This table holds mean nearest-neighbour distance, Poisson's ratio and Young's modulus of 17 crystals that contain copper. Each value is a PET-MAD-S 1.6 result from UPET 0.3.1.

| crystal | mean nearest-neighbour distance (Å) | Poisson's ratio | Young's modulus (GPa) |
|---|---|---|---|
| ZrHfCu (I4mm) | 2.8122 | 0.305 | 120.8 |
| Ti2AlCu (Pmmm) | 2.6757 | 0.285 | 149.2 |
| Al2CuAg (Pmm2) | 2.6666 | 0.315 | 109.7 |
| CuPd2Bi (P-6m2) | 2.6608 | 0.435 | 42.0 |
| CuIr2W (P4/mmm) | 2.6551 | 0.293 | 301.3 |
| CuAgSn (R-3m) | 2.6100 | 0.373 | 60.3 |
| Al2CuIr (P4/mmm) | 2.5800 | 0.271 | 212.0 |
| AlCuAgIr (P3m1) | 2.5719 | 0.300 | 176.9 |
| Al5Cu (I4/mcm) | 2.5628 | 0.317 | 101.7 |
| Cu12SiGeSn2 (Fmm2) | 2.5543 | 0.339 | 116.2 |
| Al2CuAu (P2_1/m) | 2.4971 | 0.323 | 107.5 |
| CuAgHgSnSe4 (I-4) | 2.4939 | 0.359 | 44.0 |
| CuAu3Si4 (P2/m) | 2.4804 | 0.392 | 79.2 |
| InCuSe2 (P3m1) | 2.4746 | 0.349 | 49.8 |
| LiCu2SbS4 (I-42m) | 2.3252 | 0.318 | 61.8 |
| Cu3SbS4 (Amm2) | 2.3036 | 0.362 | 59.5 |
| CuAsN2 (P1) | 1.8281 | 0.321 | 126.1 |

- CuPd2Bi has the highest Poisson's ratio in the table, 0.435. Al2CuIr has the lowest, 0.271.
- The table shows a tendency: a higher Poisson's ratio goes mostly with a lower Young's modulus.
- CuAu3Si4 and InCuSe2 go against this. CuAu3Si4 has the higher Poisson's ratio (0.392 against 0.349), yet its Young's modulus is higher: 79.2 GPa against 49.8 GPa.
- Split the table into the 3 crystals that contain iridium and the rest. The mean Poisson's ratio is 0.288 in the first group and 0.342 in the second.